The table lists the electron affinity, minimum direct gap and ionisation energy of 10 films that contain silicon, calculated with PBEsol in GPAW 26.7.0. Prior to the calculations, each structure was relaxed using PBE.

| crystal | crystal structure | film | electron affinity (eV) | minimum direct gap (eV) | ionisation energy (eV) |
|---|---|---|---|---|---|
| Si2SO3(100) | – | 8 Å, S at the surface | 3.482 | 1.41 | 4.2 |
| Si3Ge(11-20) | P3m1 | 15.6 Å, H-capped | 3.382 | 1.27 | 4.3 |
| SiSn(110) | zinc blende | 6.4 Å, H-capped | 3.382 | 1.42 | 4.7 |
| SiSnC2(11-20) | P6_3mc | 8.4 Å | 4.400 | 0.36 | 4.8 |
| Si5Sn(11-20) | P3m1 | 6.0 Å, H-capped | 3.435 | 1.39 | 4.8 |
| Si3Sn(11-20) | R3m | 4.1 Å, H-capped | 2.949 | 2.04 | 5.0 |
| LiSi2N3(110) | Cmc2_1 | 9.2 Å | 1.931 | 3.84 | 5.5 |
| SiS2(110) | I-42d | 12.0 Å | 3.995 | 2.47 | 6.4 |
| SiGeO4(100) | P-42_1m | 8.7 Å | 5.596 | 2.77 | 8.4 |
| SiO2(0001) | P3_121 | 11.0 Å | 4.733 | 3.70 | 8.4 |

Crystals with a higher ionisation energy tend to have a larger minimum direct gap as well. SiSnC2(11-20) and Si2SO3(100) depart from this. SiSnC2(11-20) has the higher ionisation energy (4.8 eV against 4.2 eV), yet its minimum direct gap is smaller (0.36 eV against 1.41 eV).